### Point defects in crystals that contain silicon: distance to the site's neighbours and change in volume per atom

Entries: 12 point defects in crystals that contain silicon. For each, distance to the site's neighbours and change in volume per atom as calculated with PET-OMAD-S (UPET 0.3.1).

```
crystal   crystal structure                      defect  mean distance to neighbours (Å)  change in volume (%)
Co2NiSi6               Immm                      25% Cu                             2.37                  2.11
TiCoSi                P-62m  Hf-doped, cell of 27 atoms                             2.83                  1.35
MoSiAs               P4/nmm  Al-doped, cell of 24 atoms                             2.56                  0.55
YAlRu3Si              P-6m2  Lu-doped, cell of 36 atoms                             3.29                 −0.25
CoNi3Si8              Pm-3m  Al-doped, cell of 24 atoms                             2.36                  0.47
SiGe3                  P2/m  In-doped, cell of 32 atoms                             2.55                  1.41
SiGe5C6                P31m   P-doped, cell of 36 atoms                             2.22                  3.11
SiC                     R3m   P-doped, cell of 40 atoms                             2.13                  3.01
VSi2                 P6_222                    16.7% Ge                             2.59                  2.25
PdPtSi2              Pmn2_1                    6.25% Ga                             2.63                  0.29
MoSi2                I4/mmm                    11.1% Ta                             2.62                  0.93
YIr2Si2              P4/nmm                      25% Zn                             2.49                  2.10
```

Range of change in volume per atom: from −0.25 % for Lu-doped YAlRu3Si to 3.11 % for P-doped SiGe5C6. Crystals with a larger distance to the site's neighbours mostly have a smaller change in volume per atom. VSi2 with 16.7% Ge vs Al-doped CoNi3Si8: the distance to the site's neighbours of VSi2 with 16.7% Ge is larger (2.59 Å vs 2.36 Å), its change in volume per atom larger (2.25 % vs 0.47 %). Contrary to the trend. Distance to the site's neighbours is almost the same for VSi2 with 16.7% Ge and PdPtSi2 with 6.25% Ga, 2.59 Å and 2.63 Å. Change in volume per atom differs clearly: 2.25 % and 0.29 %.